We calculate the density and mean nearest-neighbour distance of 8 crystals that contain zinc. We use PET-OMat-S and run the calculations in UPET 0.3.1. The table below shows the results. We list the mean atomic mass for comparison. It comes from the formula, not from the calculations.

```
crystal             density (g/cm³)  mean atomic mass (u)  mean nearest-neighbour distance (Å)
MgZnO2 (Pmmn)                 5.087                  30.4                               2.1307
ZnHg5Te6 (I222)               7.988                 152.8                               2.7957
Hf3ZnGa3Co2 (P-6)            10.791                 103.1                               2.5585
MgZnC2N4 (P2/m)               3.173                  21.2                               1.4783
ScZnAsSe (R3m)                4.157                  66.1                               2.5189
Na2ZnHgAs2 (P-4m2)            5.554                  77.0                               2.8546
Zn2HgSeS2 (P3m1)              5.587                  79.1                               2.4306
ZnAg (CsCl type)              8.910                  86.6                               2.7577
```

Crystals with a higher mean atomic mass mostly have a higher density as well. An exception is ZnHg5Te6 against Hf3ZnGa3Co2: ZnHg5Te6 has the higher mean atomic mass of the two (152.8 u against 103.1 u), yet its density of 7.988 g/cm³ is lower than that of Hf3ZnGa3Co2 (10.791 g/cm³). ZnHg5Te6 has heavier atoms than Hf3ZnGa3Co2, but it is still less dense. The reason is space: 31.77 Å³ per atom for ZnHg5Te6, 15.86 Å³ for Hf3ZnGa3Co2. With density as mass over volume per atom, the larger volume wins.